### Survey of mean nearest-neighbour distance and formation energy across crystals that contain cadmium

Calculations with MACE-MPA-0 in MACE 0.3.16 give the mean nearest-neighbour distance and formation energy of 9 crystals that contain cadmium. The table collects the results. The mean atomic mass depends only on the formula. It is therefore not an outcome of the calculations.

| crystal | mean nearest-neighbour distance (Å) | formation energy (eV/atom) | mean atomic mass (u) |
|---|---|---|---|
| Cd5SeS4 (Cm) | 2.5866 | -0.642 | 77 |
| Mg2CdO3 (Immm) | 2.1321 | -2.200 | 35 |
| ZnCd5O6 (Cm) | 2.2022 | -1.179 | 60 |
| In2CdSe4 (spinel) | 2.7209 | -0.554 | 94 |
| Zn3CdSe4 (P3m1) | 2.5124 | -0.686 | 78 |
| Zn3CdO4 (Cm) | 2.0240 | -1.438 | 47 |
| CdSnO2 (Pm) | 2.1650 | -1.228 | 66 |
| ZnCd3O4 (P-6m2) | 2.2051 | -1.182 | 58 |
| MnCdTe2 (P-4m2) | 2.8008 | -0.323 | 106 |

The mean nearest-neighbour distance and the formation energy tend to rise together. Where the mean nearest-neighbour distance is larger, the formation energy is mostly higher too. Compare Mg2CdO3 and Zn3CdO4. The mean nearest-neighbour distance of Mg2CdO3 is larger, at 2.1321 Å against 2.0240 Å. Yet its formation energy is lower: -2.200 eV/atom against -1.438 eV/atom. The mean nearest-neighbour distance reaches its maximum for MnCdTe2 and its minimum for Zn3CdO4. The two values are 2.8008 Å and 2.0240 Å.